# Calculated change in volume per atom, maximum gap near the Fermi level and distance to the site's neighbours of germanium-doped crystals

This table holds the change in volume per atom, maximum gap near the Fermi level and distance to the site's neighbours of 14 germanium-doped crystals. All values were computed in the unnamed plane-wave code at the r2SCAN level.

```
crystal	crystal structure	defect	change in volume (%)	max. gap near the Fermi level (eV)	mean distance to neighbours (Å)
Al2In2AsP3	Pmm2	Ge-doped, cell of 32 atoms	0.801	1.18	2.471
CdS	wurtzite	Ge-doped, cell of 48 atoms	0.680	0.63	2.659
SnPb3Se4	Pmn2_1	Ge-doped, cell of 32 atoms	-0.661	0.27	3.033
SrBi2O6	P-31m	Ge-doped, cell of 27 atoms	-3.378	1.54	1.903
Ba3SiO5	I4/mcm	Ge-doped, cell of 72 atoms	0.490	3.99	1.756
Mg2SiSnO6	R3	Ge-doped, cell of 70 atoms	0.793	4.35	1.907
ScAlGa2O6	R3	Ge-doped, cell of 40 atoms	2.198	3.93	2.027
MgAlInO4	R3m	Ge-doped, cell of 28 atoms	2.475	2.78	1.905
Al4SbP3	Cm	Ge-doped, cell of 32 atoms	0.756	0.86	2.430
MgTe	wurtzite	Ge-doped, cell of 36 atoms	-0.460	1.55	2.738
ZnCu2SiSe4	Pmn2_1	Ge-doped, cell of 32 atoms	0.778	0.67	2.396
GaN	wurtzite	Ge-doped, cell of 36 atoms	1.037	2.18	1.898
AlGa5N6	P3m1	Ge-doped, cell of 48 atoms	0.758	2.40	1.909
Al5SbAs3P	R3m	Ge-doped, cell of 40 atoms	0.046	0.90	2.445
```

- The distance to the site's neighbours and the maximum gap near the Fermi level tend to run against each other. A larger distance to the site's neighbours usually comes with a smaller maximum gap near the Fermi level.
- Compare Ge-doped MgTe and Ge-doped ZnCu2SiSe4: the distance to the site's neighbours is 2.738 Å for Ge-doped MgTe and 2.396 Å for Ge-doped ZnCu2SiSe4, while the maximum gap near the Fermi level is 1.55 eV and 0.67 eV. So here the larger distance to the site's neighbours goes with the larger maximum gap near the Fermi level.
- No crystal here has a maximum gap near the Fermi level above that of Ge-doped Mg2SiSnO6, which is 4.35 eV, and none has one below that of Ge-doped SnPb3Se4, which is 0.27 eV.